Computed mean nearest-neighbour distance and elastic constant C33 of crystals of four elements

Using SevenNet-l3i5 within SevenNet, we calculated the mean nearest-neighbour distance and elastic constant C33 of 9 crystals of four elements. The results are collected in the table. The mean atomic mass listed in the table is derived from the composition rather than from the calculations.

| crystal | mean nearest-neighbour distance (Å) | C33 (GPa) | mean atomic mass (u) |
|---|---|---|---|
| SrTiAl2O6 (P4/mmm) | 1.970 | 366 | 28.5 |
| Sr2ZrSnO6 (P4/mmm) | 2.235 | 292 | 48.1 |
| AlInCu2S4 (P-3m1) | 2.239 | 251 | 49.6 |
| MgBePb2As4 (I-4) | 2.443 | 73 | 93.4 |
| CoNiCu3Pt (P4mm) | 2.517 | 154 | 83.9 |
| AlGa3Sb2As2 (P-4m2) | 2.573 | 77 | 78.7 |
| Ti2Al5Cu2Rh5 (P4mm) | 2.608 | 185 | 62.3 |
| Mg2SnPCl3 (P4/mmm) | 2.705 | 123 | 43.5 |
| InCoAu2Bi (P3m1) | 2.763 | 31 | 155.3 |

With some exceptions, the crystals with a higher mean atomic mass show a lower elastic constant C33. This tendency is not without exceptions. Although AlInCu2S4 has the higher mean atomic mass (49.6 u against 43.5 u for Mg2SnPCl3), its elastic constant C33 of 251 GPa is higher than that of Mg2SnPCl3, 123 GPa.